Calculated outward shift of the neighbours, maximum atomic spin moment, gap between filled and empty levels and maximum shift of a host atom for point defects in crystals that contain oxygen

The values below were calculated, not measured. They cover outward shift of the neighbours, maximum atomic spin moment, gap between filled and empty levels and maximum shift of a host atom for 9 point defects in crystals that contain oxygen and were obtained with r2SCAN in the unnamed code.

<table>
<tr><th>crystal</th><th>crystal structure</th><th>defect</th><th>mean outward shift of neighbours (Å)</th><th>max. spin moment of an atom (μB)</th><th>gap between filled and empty levels (eV)</th><th>max. shift of a host atom (Å)</th></tr>
<tr><td>ZnAl3GaCdO8</td><td>R3m</td><td>Al vacancy, cell of 27 atoms</td><td>0.19</td><td>0.536</td><td>0.0</td><td>0.26</td></tr>
<tr><td>TaNbAl2O8</td><td>Pnc2</td><td>Al-on-Nb antisite, cell of 48 atoms</td><td>-0.04</td><td>0.583</td><td>0.2</td><td>0.08</td></tr>
<tr><td>LiHO</td><td>–</td><td>H vacancy, sheet, cell of 23 atoms</td><td>0.14</td><td>0.763</td><td>2.0</td><td>0.14</td></tr>
<tr><td>NaLaZr2O6</td><td>Imm2</td><td>La vacancy, cell of 39 atoms</td><td>0.45</td><td>0.283</td><td>0.0</td><td>0.49</td></tr>
<tr><td>BiFeO3</td><td>R3c</td><td>Fe vacancy, cell of 29 atoms</td><td>0.19</td><td>3.748</td><td>0.0</td><td>0.27</td></tr>
<tr><td>MnHO2</td><td>P2_1/c</td><td>O vacancy (4-fold site), cell of 31 atoms</td><td>0.03</td><td>3.753</td><td>0.9</td><td>0.48</td></tr>
<tr><td>ZrTi3O8</td><td>P2/m</td><td>O vacancy (site 2 of 4), cell of 47 atoms</td><td>0.29</td><td>0.257</td><td>0.1</td><td>0.30</td></tr>
<tr><td>ZnCdC2O6</td><td>R-3</td><td>C vacancy, cell of 39 atoms</td><td>-0.04</td><td>1.125</td><td>0.0</td><td>0.14</td></tr>
<tr><td>MgZnO2</td><td>R3m</td><td>Zn vacancy, cell of 27 atoms</td><td>0.23</td><td>0.300</td><td>0.0</td><td>0.26</td></tr>
</table>

Where the maximum atomic spin moment was larger, the outward shift of the neighbours was mostly smaller. The Fe vacancy in BiFeO3 and the Al-on-Nb antisite in TaNbAl2O8 did not fit the tendency. The Fe vacancy in BiFeO3 had the larger maximum atomic spin moment, 3.748 μB against 0.583 μB, and still the larger outward shift of the neighbours, 0.19 Å against -0.04 Å.